Worked example: work function and density of states near the Fermi level of sheets that contain zirconium

Using GPAW at the LDA level, we computed the work function and density of states near the Fermi level of 9 sheets that contain zirconium. The table collects these results. Keep in mind that the geometries come from a PBE+D3(BJ) relaxation carried out beforehand.

```
crystal              form  work function (eV)  DOS within 0.2 eV of the Fermi level (states/eV per atom)
ZrTe2            4 layers               5.156                                                      0.343
ZrSnSe4      single layer               6.051                                                      0.216
ZrSnSe2S2    single layer               6.313                                                      0.195
ZrTiBr2          2 layers               4.322                                                      0.603
ZrMoTe2Se2       2 layers               5.010                                                      0.498
ZrHf2Te3Se3      2 layers               5.222                                                      0.204
ZrTaS4           4 layers               5.525                                                      0.373
ZrTeSe       single layer               5.197                                                      0.272
ZrHfAs2Br2   single layer               5.118                                                      0.227
```

Crystals with a higher density of states near the Fermi level mostly have a smaller work function, although this is a tendency rather than a strict rule. A counterexample is found in ZrTaS4 and ZrHfAs2Br2: 0.373 states/eV per atom against 0.227 states/eV per atom in density of states near the Fermi level, so ZrTaS4 has the higher density of states near the Fermi level, but 5.525 eV against 5.118 eV in work function, so its work function is larger. The density of states near the Fermi level ranges from 0.195 states/eV per atom for ZrSnSe2S2 to 0.603 states/eV per atom for ZrTiBr2.